# Calculated basal-plane lattice thermal conductivity at 300 K, density and lattice parameter a for crystals of space group R-3m that contain oxygen

This table covers 6 crystals of space group R-3m that contain oxygen. For each crystal it gives basal-plane lattice thermal conductivity at 300 K, density and lattice parameter a. The values come from PET-MAD-S 1.6 calculations run in UPET.

| crystal | basal-plane lattice thermal conductivity at 300 K (W/(m K)) | density (g/cm³) | a (Å) |
|---|---|---|---|
| MgO | 21.51 | 3.57 | 2.959 |
| CuScO2 | 20.56 | 4.59 | 3.215 |
| KScO2 | 10.27 | 3.52 | 3.216 |
| KYO2 | 9.45 | 4.12 | 3.467 |
| RbTlO2 | 4.66 | 7.93 | 3.482 |
| KLaO2 | 6.02 | 4.70 | 3.709 |

The basal-plane lattice thermal conductivity at 300 K ranges from 4.66 W/(m K) for RbTlO2 to 21.51 W/(m K) for MgO. In this table, a larger lattice parameter a tends to go with a lower basal-plane lattice thermal conductivity at 300 K. The tendency has exceptions. The tendency does not hold for every pair. For KLaO2, the lattice parameter a is larger than for RbTlO2 (3.709 Å and 3.482 Å), but the basal-plane lattice thermal conductivity at 300 K is higher (6.02 W/(m K) and 4.66 W/(m K)). Consider the 3 crystals that contain potassium. Their basal-plane lattice thermal conductivity at 300 K averages 8.58 W/(m K). The remaining crystals average 15.58 W/(m K). The lattice parameter a is almost equal for CuScO2 (3.215 Å) and KScO2 (3.216 Å). The basal-plane lattice thermal conductivity at 300 K, however, is 20.56 W/(m K) for the first and 10.27 W/(m K) for the second.